The table lists the effective electron mass, lattice parameter a and isotopically pure lattice thermal conductivity at 300 K of 14 crystals of space group P3m1 that contain tellurium. All values were calculated with r2SCAN in the unnamed code.

```
crystal,electron mass (mₑ),a (Å),"lattice thermal conductivity at 300 K, single isotopes (W/(m K))"
Mg2Zn2TeS3,0.207,4.027,6.44
BeCd5Te4Se2,0.120,4.418,3.24
Zn4Te2SeS,0.153,4.124,8.04
Cd5HgTe4Se2,0.062,4.541,1.70
Zn6Te3Se2S,0.147,4.134,7.68
ZnCd3Te4,0.101,4.545,4.09
Zn2CdTe3,0.104,4.418,5.39
Zn3TeS2,0.169,3.987,11.09
Cd4Te2SeS,0.099,4.446,3.52
Mg2ZnCdTe4,0.149,4.517,5.42
Cd6Te3Se2S,0.099,4.459,3.39
ZnCdTe2,0.102,4.466,4.14
ZnCd5Te4Se2,0.099,4.478,3.89
Zn2Cd2Te3Se,0.110,4.385,2.40
```

- The effective electron mass and the isotopically pure lattice thermal conductivity at 300 K tend to rise together. A larger effective electron mass mostly goes with a higher isotopically pure lattice thermal conductivity at 300 K.
- Compare BeCd5Te4Se2 and ZnCd3Te4. BeCd5Te4Se2 has a larger effective electron mass, 0.120 mₑ against 0.101 mₑ. Yet its isotopically pure lattice thermal conductivity at 300 K is lower, 3.24 W/(m K) against 4.09 W/(m K).
- A further exception is Zn2Cd2Te3Se compared with ZnCd5Te4Se2. The effective electron mass of Zn2Cd2Te3Se is larger, 0.110 mₑ compared with 0.099 mₑ. Yet its isotopically pure lattice thermal conductivity at 300 K, 2.40 W/(m K), is lower than the 3.89 W/(m K) of ZnCd5Te4Se2.